**Minimum direct gaps for a set of crystals that contain sodium**

Listed below are the calculated minimum direct gaps of 13 crystals that contain sodium. The calculations were done with rSCAN in VASP. We did not relax the structures again. They had already been relaxed with PBE. The mean atomic mass in the table is not a result of the calculations. It follows directly from the chemical formula. It should be kept in mind that such calculations cannot tell whether every one of these crystals can actually be made. Some are known only on paper.

| crystal | structure | minimum direct gap (eV) | mean atomic mass (u) |
|---|---|---|---|
| NaLiAs2F12 | R-3m | 5.6 | 25.5 |
| NaYO2 | I4_1/amd | 4.9 | 36.0 |
| NaScO2 | I4_1/amd | 4.0 | 25.0 |
| Na3NbO8 | I-42m | 3.2 | 24.2 |
| Na2Ca6BiSbO12 | R-3 | 2.7 | 36.8 |
| Na2Se | antifluorite | 2.5 | 41.7 |
| NaScTi2O6 | I-42m | 2.5 | 26.0 |
| Na6IBrO2 | P4/mmm | 2.4 | 37.7 |
| NaLaTi2O6 | I-42m | 2.4 | 35.4 |
| NaAlO2 | R-3m | 2.2 | 20.5 |
| Na2O | Pn-3m | 1.0 | 20.7 |
| KNaNbVO6 | Pmmm | 0.8 | 30.2 |
| K2NaNb3Se9 | P3m1 | 0.5 | 72.7 |

We find no clear connection between the mean atomic mass and the minimum direct gap for these crystals. Although the mean atomic mass of NaLiAs2F12 (25.5 u) is close to that of NaScTi2O6 (26.0 u), the two differ clearly in minimum direct gap, with 5.6 eV and 2.5 eV.